**Comparing defect formation energy and maximum shift of a host atom among point defects in crystals that contain titanium**

The table below lists the defect formation energy and maximum shift of a host atom of 7 point defects in crystals that contain titanium. All values were calculated with PBEsol in VASP 6.6.1.

```
crystal,crystal structure,defect,defect formation energy (eV),max. shift of a host atom (Å)
Li3Ti8O16,P-4m2,"N interstitial, cell of 28 atoms",2.5,1.071
SrTiCuH6,F-43m,"Cu vacancy, cell of 35 atoms",0.8,0.150
TiWN2,Pmm2,"W vacancy, cell of 31 atoms",2.4,0.138
CaTiB4C4,P4/m,"B-on-C antisite, cell of 40 atoms",1.1,0.133
TiWMoC2,R3m,"H interstitial, cell of 36 atoms",-0.5,0.090
ZrHfTiN3,P3m1,"Ti-on-Zr antisite, cell of 24 atoms",0.2,0.064
TiNbAl5Cu,P4/mmm,"Nb-on-Ti antisite, cell of 32 atoms",0.0,0.041
```

When we compare maximum shift of a host atom and defect formation energy, we find that the two tend to rise together: a larger maximum shift of a host atom mostly goes with a higher defect formation energy. The trend does not hold for the Cu vacancy in SrTiCuH6 and the W vacancy in TiWN2. Although the maximum shift of a host atom of the Cu vacancy in SrTiCuH6 is larger (0.150 Å compared with 0.138 Å), its defect formation energy of 0.8 eV is lower than the 2.4 eV of the W vacancy in TiWN2. The defect formation energy ranges from −0.5 eV for the H interstitial in TiWMoC2 to 2.5 eV for the N interstitial in Li3Ti8O16.

Each defect is neutral, and its energy is taken relative to the pure elements, with which atoms are exchanged.